**Table of electron affinity and minimum direct gap for films that contain sulfur**

I used GPAW with PBE to calculate the electron affinity and minimum direct gap of 8 films that contain sulfur, and the table lists the results. I took the structures from an earlier relaxation with PBEsol.

```
crystal        crystal structure                    film  electron affinity (eV)  minimum direct gap (eV)
ZnPbS2(010)                   Cm                   3.7 Å                   2.847                     2.56
Pb2SeS(11-20)               P3m1                   5.0 Å                   2.552                     1.78
NaBiS2(010)                 Fdd2                  11.6 Å                   3.946                     0.93
SrSnS2(110)                    –  8 Å, Sn at the surface                   4.182                     1.08
HgS(110)             zinc blende                  12.5 Å                   5.011                     0.51
CdS(110)             zinc blende                  18.5 Å                   4.556                     1.41
Rb2S3(100)                Cmc2_1                  11.0 Å                   3.058                     1.40
GaInTeS(100)              Pmn2_1                   8.2 Å                   4.879                     0.76
```

A larger minimum direct gap usually goes with a smaller electron affinity in this table. The tendency does not hold for CdS(110) and NaBiS2(010). The minimum direct gap is 1.41 eV for CdS(110) and 0.93 eV for NaBiS2(010), so it is larger for CdS(110), whereas the electron affinity of CdS(110) (4.556 eV) is larger than that of NaBiS2(010) (3.946 eV).